Calculated formation energy and density of states near the Fermi level for crystals that contain platinum

The table gives calculated values of the formation energy and density of states near the Fermi level for 8 crystals that contain platinum. The calculations were done in VASP 6.6.1 with PBEsol. It should be said that the mean atomic mass is taken from the formula and not from the calculations.

```
crystal,mean atomic mass (u),formation energy (eV/atom),DOS within 0.2 eV of the Fermi level (states/eV per atom)
PtIrSi2 (Pmc2_1),110.9,-0.7958,0.15
Mn4Fe5Pt (P4/mmm),69.4,0.0690,1.26
Pt2Ir2Si3Ge (Pm),116.4,-0.7065,0.14
Ni3Pt3P2 (P-4m2),102.9,-0.1266,0.87
Fe2PtSi (F-43m),83.7,-0.3098,0.77
HfPtSi4 (Amm2),81.0,-0.3182,0.47
PtIrSiGe (Pmc2_1),122.0,-0.6078,0.15
Cu2Hg3Pt3 (P4mm),164.3,0.0326,0.36
```

As a rough trend, the density of states near the Fermi level is higher for crystals whose formation energy is higher. Cu2Hg3Pt3 departs from this tendency: its formation energy is higher than that of Fe2PtSi (0.0326 eV/atom against -0.3098 eV/atom), yet its density of states near the Fermi level is lower (0.36 states/eV per atom against 0.77 states/eV per atom). For the crystals that contain iridium, 3 in total, the mean formation energy is -0.7034 eV/atom. For the rest it is -0.1306 eV/atom.